This table covers 6 crystals of space group R-3. The columns give lattice thermal conductivity at 300 K and lattice parameter c, calculated with PET-MAD-S 1.6 using UPET 0.3.1.

```
crystal   lattice thermal conductivity at 300 K (W/(m K))  c (Å)
Li8PtO6                                              4.47  15.00
Li8SnO6                                              4.86  15.25
MgCdC2O6                                             6.07  15.60
Li8PbO6                                              3.54  15.63
CaMgC2O6                                             7.02  15.95
La2O3                                                3.65  16.50
```

The lattice thermal conductivity at 300 K and the lattice parameter c show no clear relation in this table. For the 3 crystals that contain lithium, the mean lattice thermal conductivity at 300 K is 4.29 W/(m K). For the rest it is 5.58 W/(m K). The lattice thermal conductivity at 300 K ranges from 3.54 W/(m K) for Li8PbO6 to 7.02 W/(m K) for CaMgC2O6.